# Bulk modulus, elastic constant C44, minimum optical phonon frequency and elastic constant C13 for a set of crystals of three elements

For 6 crystals of three elements, the table gives the bulk modulus, elastic constant C44, minimum optical phonon frequency and elastic constant C13 as calculated with PET-MAD-S 1.6. The calculations were run in UPET.

```
crystal   structure  bulk modulus (GPa)  C44 (GPa)  min. optical phonon at Γ (cm⁻¹)  C13 (GPa)
Zn6AsP3        R-3m                  76         35                           −37.14       42.5
In5BN6         P31m                 166         68                            99.61      108.1
B2PN            R3m                 226        177                           309.22       99.0
AlW3C2     P6_3/mmc                 244        138                            41.48      189.0
Hf3Nb2C5     I4/mmm                 245        142                            86.46       83.4
Ta2VN3          R32                 338        206                           208.37      166.3
```

There is a general tendency for the minimum optical phonon frequency and the elastic constant C44 to rise together, though not in every case. In5BN6 and AlW3C2 go against this. The minimum optical phonon frequency of In5BN6 is higher (99.61 cm⁻¹ against 41.48 cm⁻¹), but its elastic constant C44 is lower than that of AlW3C2 (68 GPa against 138 GPa). The 3 crystals that contain nitrogen have a mean minimum optical phonon frequency of 205.73 cm⁻¹, the others one of 30.27 cm⁻¹.

Where a phonon frequency in the table is negative, read it as imaginary. The structure is then not stable in this form.